Poisson's ratio, elastic constant C12 and volume per atom computed for crystals that contain nitrogen

The table lists 12 crystals that contain nitrogen with their Poisson's ratio, elastic constant C12 and volume per atom. Every value comes from my PET-OMAD-S calculations in UPET.

| crystal | Poisson's ratio | C12 (GPa) | volume per atom (Å³) |
|---|---|---|---|
| Al2GaN3 (P-3m1) | 0.2266 | 140 | 8.67 |
| Hf2NbMoN4 (P-6m2) | 0.2941 | 180 | 10.70 |
| Zr2HfN3 (P-3m1) | 0.2619 | 139 | 11.64 |
| Si2Ge3SnN8 (R-3m) | 0.2067 | 124 | 9.91 |
| Hf2MoN3 (P-3m1) | 0.3502 | 258 | 10.90 |
| MgZr2BrN3 (P4/mmm) | 0.2736 | 100 | 14.09 |
| Zr2VCN2 (P3m1) | 0.2523 | 141 | 10.86 |
| HfTiRuN3 (P3m1) | 0.2529 | 162 | 10.04 |
| TaW5CN5 (P3m1) | 0.4479 | 336 | 10.42 |
| Hf2TiMoN4 (R3m) | 0.3054 | 162 | 10.49 |
| B3P2N (P3m1) | 0.2068 | 128 | 9.69 |
| YAlN2 (R-3m) | 0.2965 | 152 | 11.24 |

TaW5CN5 comes out on top in elastic constant C12 at 336 GPa, while MgZr2BrN3 sits at the bottom with 100 GPa. Where the Poisson's ratio is higher, the elastic constant C12 is mostly higher as well. I'd point out MgZr2BrN3 and Al2GaN3 as a counterexample. MgZr2BrN3 has a Poisson's ratio of 0.2736 and Al2GaN3 one of 0.2266, while their elastic constants C12 are 100 GPa and 140 GPa, so the elastic constant C12 of MgZr2BrN3 is lower. I see this again for Zr2HfN3 against Zr2VCN2. The values of 0.2619 and 0.2523 make Zr2HfN3 the one with the higher Poisson's ratio, whereas its elastic constant C12, at 139 GPa, is lower than the value for Zr2VCN2, 141 GPa.